This table gives calculated minimum optical phonon frequency, Young's modulus and mean nearest-neighbour distance for 12 crystals that contain nickel. The calculations used MACE-MPA-0 and were run in MACE. Unlike the other columns, the mean atomic mass is derived from the formula rather than from the calculations.

| crystal | structure | min. optical phonon at Γ (cm⁻¹) | Young's modulus (GPa) | mean nearest-neighbour distance (Å) | mean atomic mass (u) |
|---|---|---|---|---|---|
| NiRuSi2 | P2_1 | 105.7 | 224 | 2.36 | 54 |
| ScNi6AsP3 | P-6m2 | 87.2 | 156 | 2.32 | 51 |
| Nb2NiSi2 | Immm | 110.5 | 323 | 2.42 | 60 |
| AlIn5Ni3 | P3m1 | 56.8 | 87 | 2.62 | 86 |
| Ti2Al6Co2NiCu | Pmm2 | 81.5 | 169 | 2.57 | 41 |
| NiPd | P-3m1 | 64.2 | 155 | 2.53 | 83 |
| CoNi2TeO6 | R3 | 119.9 | 180 | 1.99 | 40 |
| MnCo2Ni2Pt2Ru | P4/mmm | 55.7 | 262 | 2.56 | 98 |
| NiPdRu2Si4 | Pm | 103.3 | 224 | 2.40 | 60 |
| AlNiCuRh | Pmm2 | 116.5 | 157 | 2.52 | 63 |
| CoNi3B2 | C2 | 123.4 | 269 | 2.12 | 43 |
| Mg4Ni3 | C2/m | 29.0 | 66 | 2.50 | 39 |

A larger mean nearest-neighbour distance tends to go with a lower minimum optical phonon frequency, although the relation is not strict. Compared with Mg4Ni3, Ti2Al6Co2NiCu has a larger mean nearest-neighbour distance (2.57 Å versus 2.50 Å) but a higher minimum optical phonon frequency (81.5 cm⁻¹ versus 29.0 cm⁻¹), contrary to the general pattern. Although the mean nearest-neighbour distance of NiPd (2.53 Å) is close to that of AlNiCuRh (2.52 Å), the two crystals differ markedly in minimum optical phonon frequency, with 64.2 cm⁻¹ and 116.5 cm⁻¹. The highest minimum optical phonon frequency belongs to CoNi3B2 (123.4 cm⁻¹), the lowest to Mg4Ni3 (29.0 cm⁻¹).